### Calculated longitudinal speed of sound and elastic constant C44 for crystals of space group I-42m

The longitudinal speed of sound and elastic constant C44 given here for 7 crystals of space group I-42m were obtained by calculation, using PET-OMAD-S as implemented in UPET 0.3.1.

| crystal | longitudinal speed of sound (km/s) | C44 (GPa) |
|---|---|---|
| NbCu3Te4 | 3.5 | 13 |
| Rb3VO8 | 3.7 | 12 |
| In4SbAs2P | 4.0 | 35 |
| AlGa2InAs4 | 4.5 | 42 |
| Al4SbAs2P | 5.6 | 48 |
| Cu3PS4 | 5.7 | 49 |
| GaAl3N4 | 9.2 | 157 |

The longitudinal speed of sound and the elastic constant C44 tend to go together in this table: a higher longitudinal speed of sound usually comes with a higher elastic constant C44. Compare Rb3VO8 with NbCu3Te4. Although Rb3VO8 has the higher longitudinal speed of sound (3.7 km/s, against 3.5 km/s for NbCu3Te4), its elastic constant C44 of 12 GPa is lower than the 13 GPa of NbCu3Te4.